Bulk modulus and lattice parameter a of crystals of space group P3m1

Let me start with what is in the table: 8 crystals of space group P3m1 and their bulk modulus and lattice parameter a, each value from a CP2K 2026.2 calculation with PBE+D3(BJ).

| crystal | bulk modulus (GPa) | a (Å) |
|---|---|---|
| Al2SbAs | 60.47 | 4.173 |
| Cd2TeSe | 44.95 | 4.477 |
| Cd4TeSe2S | 47.33 | 4.370 |
| Hg2SeS | 50.75 | 4.287 |
| Li2CuHgSb2 | 55.48 | 4.388 |
| In2TlP3 | 59.88 | 4.215 |
| Ge3C | 82.66 | 3.649 |
| Al2BiAs | 53.68 | 4.242 |

Most of the time, the crystal with the higher bulk modulus is the one with the smaller lattice parameter a. Not every pair fits. With 55.48 GPa, Li2CuHgSb2 has a higher bulk modulus than Hg2SeS (50.75 GPa), and still its lattice parameter a of 4.388 Å is larger than that of Hg2SeS, 4.287 Å. Of all the crystals here, Ge3C gives the highest bulk modulus, 82.66 GPa, and Cd2TeSe the lowest bulk modulus, 44.95 GPa.